Listed below are 10 films with (11-20) faces with their surface energy and mean nearest-neighbour distance. All values were calculated with PET-OMat-S in UPET 0.3.1.

```
crystal	crystal structure	film	surface energy (J/m²)	mean nearest-neighbour distance (Å)
Al6Ni2CuPt(11-20)	P3m1	4.1 Å	1.39	2.4594
AlInBi2(11-20)	R-3m	4.3 Å	0.26	2.8474
Co2Pd(11-20)	CdI2 type	5.3 Å	1.87	2.4112
CdHgSeS(11-20)	R3m	6.4 Å	0.24	2.5545
FePtSi4(11-20)	R-3m	3.8 Å	1.34	2.2990
MnCu(11-20)	R-3m	5.1 Å	1.69	2.4937
Si2GeC(11-20)	R3m	5.3 Å	1.20	1.9981
ZrMoCN(11-20)	P3m1	4.5 Å	2.25	2.0112
FeNiRh2(11-20)	P-6m2	5.2 Å	2.31	2.4882
BaGeF6(11-20)	R-3m	7.5 Å	0.21	1.9539
```

Within this table, the surface energy gives no clear indication of the mean nearest-neighbour distance. The highest surface energy in the table is found for FeNiRh2(11-20) (2.31 J/m²), and the lowest for BaGeF6(11-20) (0.21 J/m²).